The table lists the refractive index, minimum optical phonon frequency and minimum direct gap of 19 crystals that contain aluminium, all calculated with PBEsol in the unnamed code.

| crystal | structure | long-wavelength refractive index | min. optical phonon at Γ (cm⁻¹) | minimum direct gap (eV) |
|---|---|---|---|---|
| Zn2AlInO5 | P6_3/mmc | 2.06 | 38.4 | 1.57 |
| AlCuS2 | I-42d | 2.63 | 80.8 | 1.73 |
| CaAl2Te4 | P-42m | 2.50 | 45.8 | 1.43 |
| Al2BN3 | P3m1 | 2.20 | 120.5 | 4.45 |
| AlAgO2 | P3m1 | 2.39 | −48.3 | 1.89 |
| Al7GaAs8 | P-4m2 | 3.16 | 76.8 | 1.33 |
| Sc2AlIn2N5 | R-3m | 2.98 | 94.4 | 1.90 |
| YAlBN3 | P3m1 | 2.64 | −193.0 | 2.11 |
| Sc3Al5N8 | Pm | 2.36 | 135.9 | 3.42 |
| InAlN2 | C2/m | 2.73 | −143.3 | 1.71 |
| Al4GaP5 | I-4 | 2.95 | 131.6 | 1.93 |
| Al3Ga2As5 | C2 | 3.31 | 90.3 | 1.32 |
| ZnAlGaSe4 | I-4 | 2.69 | 78.5 | 1.89 |
| Al3InO6 | R-3 | 1.88 | 127.3 | 3.87 |
| ScAl2InN4 | I-4 | 2.45 | 185.3 | 2.78 |
| Y3AlO6 | R3 | 2.05 | 159.7 | 4.66 |
| MgAl2O4 | spinel | 1.77 | 254.2 | 5.22 |
| Al5As4P | Imm2 | 3.04 | 74.5 | 1.30 |
| Al3Ga2P5 | C2 | 3.03 | 116.6 | 1.96 |

The calculated refractive index was highest for Al3Ga2As5 (3.31) and lowest for MgAl2O4 (1.77). In most cases, a higher refractive index went with a smaller minimum direct gap. The tendency did not hold for YAlBN3 and Zn2AlInO5. YAlBN3 had a refractive index of 2.64 and a minimum direct gap of 2.11 eV, while Zn2AlInO5 had 2.06 and 1.57 eV, so the higher refractive index came with the larger minimum direct gap. Averaged over the 5 crystals that contain oxygen, the refractive index was 2.03. For the rest it was 2.76. The refractive index of Zn2AlInO5, 2.06, was close to that of Y3AlO6, 2.05. Their minimum direct gaps differed clearly, however: 1.57 eV against 4.66 eV. A negative frequency in the following table was the record of an imaginary phonon mode. Such a mode showed that the structure could not remain stable in the form that was computed. Not all of the crystals here are known to be makeable. Calculations of this kind did not decide this, and some exist only on paper.